Crystals that contain zinc, calculated volume per atom and density

The table below holds volume per atom and density for 13 crystals that contain zinc. All values were calculated with Stillinger-Weber using LAMMPS 22 Jul 2025.

```
crystal         structure  volume per atom (Å³)  density (g/cm³)
ZnCd2Te2Se           Imm2                  29.9             5.77
Zn2Cd3TeSeS3           P1                  24.9             5.14
Zn2Cd2Hg2Se3S3         Pc                  24.6             6.14
ZnHg2SeS2            Imm2                  24.3             6.93
Zn8Te3Se2S3            Pm                  23.9             5.03
ZnCd3S4             P-43m                  23.5             4.68
ZnCd2S3                C2                  23.1             4.63
CdZnS2                R3m                  22.2             4.53
Zn3Se2S              Imm2                  21.9             4.88
Zn2SeS              F-43m                  21.4             4.68
Zn2SeS             Pmn2_1                  21.4             4.69
Zn5CdSeS5            P3m1                  21.1             4.45
Zn3CdS4                Cm                  21.1             4.30
```

- Where the volume per atom is larger, the density is mostly higher too.
- Counterexample: volume per atom of ZnCd2S3 is larger than that of Zn2SeS (Pmn2_1) (23.1 Å³, 21.4 Å³), yet the density of ZnCd2S3 is lower (4.63 g/cm³, 4.69 g/cm³).
- Density depends only on the mean atomic mass and the volume per atom: mass in u divided by volume in Å³, then multiplied by 1.6605 to convert to g/cm³.
- 3 crystals contain tellurium. Their mean volume per atom is 26.2 Å³, against 22.5 Å³ for the rest.